## Films with (110) faces that contain arsenic: surface energy, band gap and mean nearest-neighbour distance

Using Quantum ESPRESSO and the PBEsol method, we computed the surface energy, band gap and mean nearest-neighbour distance for 7 films with (110) faces that contain arsenic, and the table gathers them in one place.

<table>
<tr><th>crystal</th><th>crystal structure</th><th>film</th><th>surface energy (J/m²)</th><th>band gap (eV)</th><th>mean nearest-neighbour distance (Å)</th></tr>
<tr><td>MnPtAs(110)</td><td>half-Heusler</td><td>4.2 Å</td><td>1.26</td><td>0.0</td><td>2.488</td></tr>
<tr><td>NbAs(110)</td><td>I4_1md</td><td>8.5 Å</td><td>2.13</td><td>0.0</td><td>2.555</td></tr>
<tr><td>LiAsSe2(110)</td><td>C2/m</td><td>5.4 Å</td><td>0.17</td><td>0.4</td><td>2.443</td></tr>
<tr><td>InAs(110)</td><td>zinc blende</td><td>12.9 Å</td><td>0.55</td><td>0.5</td><td>2.622</td></tr>
<tr><td>Ga2InAs3(110)</td><td>Cmc2_1</td><td>12.0 Å</td><td>0.52</td><td>0.9</td><td>2.460</td></tr>
<tr><td>Al2AsP(110)</td><td>Pmn2_1</td><td>10.2 Å</td><td>0.78</td><td>1.6</td><td>2.355</td></tr>
<tr><td>Cd2As2O7(110)</td><td>C2/m</td><td>10.9 Å</td><td>0.45</td><td>1.9</td><td>1.809</td></tr>
</table>

As a rule of thumb, the band gap runs against the mean nearest-neighbour distance here. A crystal whose mean nearest-neighbour distance is larger mostly has a band gap that is smaller. The tendency does not hold everywhere. Compared with MnPtAs(110), InAs(110) has a larger mean nearest-neighbour distance (2.622 Å against 2.488 Å) but a larger band gap (0.5 eV against 0.0 eV). The mean nearest-neighbour distance ranges from 1.809 Å for Cd2As2O7(110) up to 2.622 Å for InAs(110).